The table below lists the minimum direct gap, volume per atom and formation energy of 11 crystals that contain lanthanum, all calculated with PBEsol in Quantum ESPRESSO.

| crystal | structure | minimum direct gap (eV) | volume per atom (Å³) | formation energy (eV/atom) |
|---|---|---|---|---|
| CaLaTiAlO6 | F-43m | 2.91 | 11.0 | -3.3106 |
| LiLaSn2O6 | I-42m | 2.19 | 12.6 | -2.1498 |
| La3Ti2N3O4 | I-4m2 | 0.94 | 13.1 | -2.6244 |
| LaYIn2O6 | P3m1 | 1.66 | 13.3 | -2.4896 |
| LaInO3 | Pnma | 2.88 | 13.9 | -2.5687 |
| LaCN2Cl | P2_1/m | 3.65 | 15.5 | -1.3325 |
| LaClO | P4/nmm | 3.98 | 18.9 | -3.2554 |
| LaYS3 | P3m1 | 2.04 | 24.0 | -2.1142 |
| LiLaW2Se8 | I-4 | 0.39 | 26.3 | -0.5235 |
| Ba3La2S6 | I4/mmm | 2.16 | 32.2 | -1.9875 |
| RbLaSe2 | R-3m | 2.46 | 33.0 | -1.7819 |

Crystals with a larger volume per atom mostly have a higher formation energy as well, though not in every case. LaClO and LiLaSn2O6 go against it. The volume per atom of LaClO is larger than that of LiLaSn2O6 (18.9 Å³ and 12.6 Å³), but the formation energy of LaClO is lower: -3.2554 eV/atom compared with -2.1498 eV/atom. At the top end for formation energy is LiLaW2Se8 with -0.5235 eV/atom. At the bottom is CaLaTiAlO6 with -3.3106 eV/atom.